Values: density, maximum zone-centre phonon frequency without LO shift, shear modulus and formation energy of 11 crystals that contain hafnium, obtained from MACE-MPA-0 calculations run in MACE.

\begin{tabular}{lrrrr}
\hline
crystal & density (g/cm³) & max. phonon at Γ, no LO shift (cm⁻¹) & shear modulus (GPa) & formation energy (eV/atom) \\
\hline
KHf2TiO6 (Fm-3m) & 6.5 & 874.4 & 77 & -2.716 \\
HfTaSi2 (R-3m) & 9.7 & 342.4 & 68 & -0.357 \\
Zr2Hf2SeS7 (Cm) & 4.8 & 313.1 & 24 & -1.510 \\
ZrHfNiP (Pm) & 9.1 & 320.6 & 77 & -0.997 \\
ZrHfAlN3 (P3m1) & 8.5 & 616.5 & 106 & -1.470 \\
CaLa2HfO6 (P2\_1/c) & 6.7 & 640.1 & 61 & -3.590 \\
HfTiMo2N2 (Pm) & 9.7 & 500.1 & 85 & -0.847 \\
ZrHfTi2N4 (P4mm) & 8.0 & 567.3 & 132 & -1.742 \\
Hf2Ta3MoC6 (Cm) & 12.9 & 731.6 & 222 & -0.685 \\
Hf2SiSnO8 (I-4m2) & 7.1 & 918.2 & 53 & -2.911 \\
HfNb3 (P2/m) & 9.9 & 160.8 & 21 & 0.043 \\
\hline
\end{tabular}

The density is highest for Hf2Ta3MoC6, at 12.9 g/cm³, and lowest for Zr2Hf2SeS7, at 4.8 g/cm³. In most pairs of crystals, the one with the higher density also has the higher formation energy. The trend fails for Hf2SiSnO8 against Zr2Hf2SeS7. With the higher density (7.1 g/cm³ against 4.8 g/cm³), Hf2SiSnO8 has the lower formation energy (-2.911 eV/atom against -1.510 eV/atom). Averaged over the 3 crystals that contain oxygen, the density is 6.8 g/cm³, against 9.1 g/cm³ for the remainder.